SIESTA 5.4.2 calculations with PBE gave the densities of states near the Fermi level of the 10 crystals that contain cadmium in the table. The mean atomic mass is not a calculated result but follows from the formula.

```
crystal      structure  mean atomic mass (u)  DOS within 0.2 eV of the Fermi level (states/eV per atom)
Cd2Co3Ni3C2       P4mm                  60.2                                                      0.819
MgCdAg2         P4/mmm                  88.1                                                      0.261
MgMn2CdO4           Pm                  38.8                                                      0.098
V2CdC2            P4mm                  47.7                                                      0.598
LiCdSn        P6_3/mmc                  79.4                                                      0.386
CdAg2Sn         P2_1/m                 111.7                                                      0.342
Lu6CdAu           Pm-3                 169.9                                                      1.258
Na6ZnCd2          C2/m                  47.6                                                      0.457
CdCu3O4             Pm                  45.9                                                      0.812
CdCu3Se2S2        P3m1                  65.6                                                      0.762
```

Lu6CdAu has the highest density of states near the Fermi level in the table (1.258 states/eV per atom), and MgMn2CdO4 has the lowest density of states near the Fermi level (0.098 states/eV per atom). The table shows no clear relation between density of states near the Fermi level and mean atomic mass.